### Results for crystals of space group Fm-3m that contain molybdenum: density, transverse speed of sound and shear modulus

Every value in the table below is a calculated one: MACE 0.3.16 was used with MACE-MPA-0 to obtain the density, transverse speed of sound and shear modulus of 8 crystals of space group Fm-3m that contain molybdenum.

```
crystal    density (g/cm³)  transverse speed of sound (km/s)  shear modulus (GPa)
Cr3Mo                  8.1                               3.7               110.88
CrMo3                  9.6                               3.4               107.88
Cd2MoSiO6              6.6                               2.7                48.88
MgMoPb2O6              8.0                               2.7                57.56
Cs2NaMoF6              4.4                               2.1                20.22
RuMo3                 10.6                               2.0                43.34
Cs2TlMoF6              5.0                               1.3                 8.23
Cs2MoCl6               3.0                               1.1                 3.41
```

At one end of the range is Cr3Mo, whose transverse speed of sound is highest in the table at 3.7 km/s, and at the other end is Cs2MoCl6, whose transverse speed of sound is lowest, at 1.1 km/s. Crystals with a higher shear modulus tend to have a higher transverse speed of sound as well, although the trend is not strict. Look at RuMo3 and Cs2NaMoF6 to see that the rule is not strict: RuMo3 has a higher shear modulus (43.34 GPa against 20.22 GPa), but a lower transverse speed of sound (2.0 km/s against 2.1 km/s). The 3 crystals that contain caesium have a mean transverse speed of sound of 1.5 km/s, while the rest average 2.9 km/s.